## Calculated band gaps for crystals of four elements

For 10 crystals of four elements I have put together the band gaps below. None of these numbers are measured. They come from MS2 calculations run in GPAW. For the crystal structures, a relaxation with another method, r2SCAN, was done first. I should add that the mean atomic mass was not calculated in the runs. You get it from the formula alone.

| crystal | band gap (eV) | mean atomic mass (u) |
|---|---|---|
| Na3ScCl4F2 (I4/mmm) | 4.87 | 29.4 |
| NaLaZr2O6 (Amm2) | 3.74 | 44.0 |
| Rb2B2SeS5 (P2_1) | 2.68 | 43.2 |
| AlGaCu2O4 (C2/m) | 1.37 | 36.0 |
| GaB2PN2 (P3m1) | 1.18 | 25.1 |
| GaCuW2O8 (C2/c) | 0.77 | 52.4 |
| HfNbCr2Mo4 (P4/mmm) | 0.00 | 94.9 |
| PdPt3Si2Ge2 (Pm) | 0.00 | 111.6 |
| TiVNiGe (Pmn2_1) | 0.00 | 57.5 |
| AlTlAsP (P3m1) | 0.00 | 84.3 |

As a rough guide, the crystals whose band gap is larger are mostly the ones whose mean atomic mass is lower. Compare NaLaZr2O6 with GaB2PN2: the band gap is 3.74 eV for NaLaZr2O6 and 1.18 eV for GaB2PN2, so NaLaZr2O6 has the larger band gap. Even so, its mean atomic mass of 44.0 u is higher than the 25.1 u of GaB2PN2. These calculations say nothing about whether every one of these crystals can be synthesised, and some exist only on paper.